Here we look at 13 crystals that contain zinc. Their band gaps were calculated with PW91 in GPAW and are given in the table. We took the crystal structures as relaxed beforehand with r2SCAN. The column with the mean atomic mass needs no calculation, since the formula fixes it.

```
crystal              band gap (eV)  mean atomic mass (u)
MgZn3Cd4Te5Se3 (Pm)            0.7                 96.56
ZnCd3Se4 (Pc)                  0.6                 89.81
Zn4Cd2Te3S3 (Cm)               0.5                 80.44
Zn4Cd2Te2SeS3 (Cm)             0.3                 76.39
Zn4TeSeS2 (Cm)                 0.9                 66.53
ZnAg2SiS4 (I-42m)              1.2                 54.68
Zn2BeSeS2 (P3m1)               2.1                 47.14
Zn4SiGeSn2N8 (P1)              1.3                 44.48
ZrZn4SiGeSnN8 (P1)             1.8                 42.76
CaZn3O4 (Pmm2)                 1.3                 37.53
CaZn3O4 (I-42m)                1.5                 37.53
Mg3Zn5O8 (Pm)                  1.6                 32.99
V2ZnO6 (C2/m)                  2.2                 29.25
```

- The largest band gap belongs to V2ZnO6 (2.2 eV). The smallest band gap belongs to Zn4Cd2Te2SeS3 (0.3 eV).
- As a rule of thumb for this table, the mean atomic mass is lower in crystals whose band gap is larger.
- Zn2BeSeS2 and CaZn3O4 (Pmm2) go against this. Although Zn2BeSeS2 has the larger band gap of the two, 2.1 eV against 1.3 eV, its mean atomic mass is higher, 47.14 u against 37.53 u.
- Taking only the 4 crystals that contain cadmium, we get a mean band gap of 0.5 eV. The other crystals give 1.5 eV.